Calculated ionisation energy, mean nearest-neighbour distance and electron affinity of films with (110) faces

For 16 films with (110) faces, the ionisation energy, mean nearest-neighbour distance and electron affinity were calculated with PBEsol using the unnamed code, and the results are given below.

```
crystal            crystal structure                     film  ionisation energy (eV)  mean nearest-neighbour distance (Å)  electron affinity (eV)
GeO2(110)                     rutile                    6.3 Å                     8.1                                 1.82                   6.188
Th5Si5Se4O16(110)                  –  13 Å, Se at the surface                     5.5                                 1.85                   3.896
Ca2Ti2MnO8(110)                 C2/m                   15.6 Å                     5.4                                 1.93                   3.627
SiS2(110)                      I-42d                    9.7 Å                     6.7                                 2.08                   4.324
YSc4InN6(110)                      –   9 Å, In at the surface                     4.2                                 2.21                   3.802
LaSO(110)                       Cmce                   13.4 Å                     3.4                                 2.23                   1.784
Ba3ZnN2O(110)                 P4/mmm                   14.4 Å                     2.4                                 2.25                   2.149
Ca3CdO4(110)                  P4/mmm                    7.1 Å                     4.2                                 2.33                   2.303
AlP(110)                 zinc blende                   11.6 Å                     5.7                                 2.34                   4.577
TiNiGe(110)                        –   8 Å, Ge at the surface                     4.2                                 2.36                   4.108
GaCuSe2(110)                   I-42d                   17.7 Å                     5.0                                 2.37                   4.346
AgCl(110)                  rock salt                   15.4 Å                     5.5                                 2.66                   4.701
ThCl4(110)                  I4_1/amd                    9.0 Å                     8.2                                 2.67                   4.422
CdTe(110)                zinc blende                   20.6 Å                     5.2                                 2.79                   4.200
Pb2SeS(110)                     P4mm                    9.2 Å                     4.5                                 2.82                   3.741
Pb4TeSe2S(110)                  P4mm                    9.2 Å                     4.4                                 2.87                   3.919
```

As a tendency, the electron affinity grows with the ionisation energy across these crystals. Ca2Ti2MnO8(110) has a higher ionisation energy than TiNiGe(110) (5.4 eV against 4.2 eV), yet its electron affinity is smaller: 3.627 eV against 4.108 eV. Likewise, Th5Si5Se4O16(110) has a higher ionisation energy than GaCuSe2(110), with 5.5 eV against 5.0 eV, and yet the electron affinity of Th5Si5Se4O16(110), at 3.896 eV, is smaller than the value of 4.346 eV for GaCuSe2(110). The highest ionisation energy in the table belongs to ThCl4(110) (8.2 eV), the lowest to Ba3ZnN2O(110) (2.4 eV).